Distance to the site's neighbours and change in volume per atom for a set of point defects in crystals that contain zinc

Below are the calculated distance to the site's neighbours and change in volume per atom of 17 point defects in crystals that contain zinc. All values were obtained with PET-OMat-S in UPET.

```
crystal     crystal structure                      defect  mean distance to neighbours (Å)  change in volume (%)
Li6ZnCd                  R-3m  Cu-doped, cell of 32 atoms                             2.89                −2.381
ZnAg2I4                Pmn2_1  Cd-doped, cell of 28 atoms                             2.84                 1.380
MgZnCd2Te4                I-4                    12.5% Bi                             2.83                 1.304
TiZn                CsCl type  In-doped, cell of 32 atoms                             2.80                 1.220
Zn2Cd3Te5                Imm2                      20% Cl                             2.73                −0.116
ZnCdSn2Sb4                I-4  Ta-doped, cell of 32 atoms                             2.71                −0.795
Zn6TeSeS4                P3m1  Bi-doped, cell of 48 atoms                             2.68                 0.050
ZnHgS2                   P3m1  Sb-doped, cell of 36 atoms                             2.64                 0.616
BaZn2P2                I4/mmm                      25% Ga                             2.50                 1.647
Zn5CdTe6                   Cm   S-doped, cell of 24 atoms                             2.46                −2.899
ZnO               zinc blende                    12.5% Pb                             2.29                 8.260
MgZnCdO3                 P3m1  Mn-doped, cell of 24 atoms                             2.22                 1.031
ZnSnP2                  I-42d  Be-doped, cell of 32 atoms                             2.22                −3.271
LiNbZnO4               P4_322  Zr-doped, cell of 28 atoms                             2.11                 1.392
ZnSnO3                   C2/m  Ta-doped, cell of 30 atoms                             2.05                 0.063
Mg3ZnO4                 Pm-3m  Al-doped, cell of 64 atoms                             1.96                −0.068
ZnCdO2                    R3m  Al-doped, cell of 28 atoms                             1.80                −3.169
```

The change in volume per atom and the distance to the site's neighbours show no clear relation in this table. The change in volume per atom ranges from −3.271 % for Be-doped ZnSnP2 to 8.260 % for ZnO with 12.5% Pb.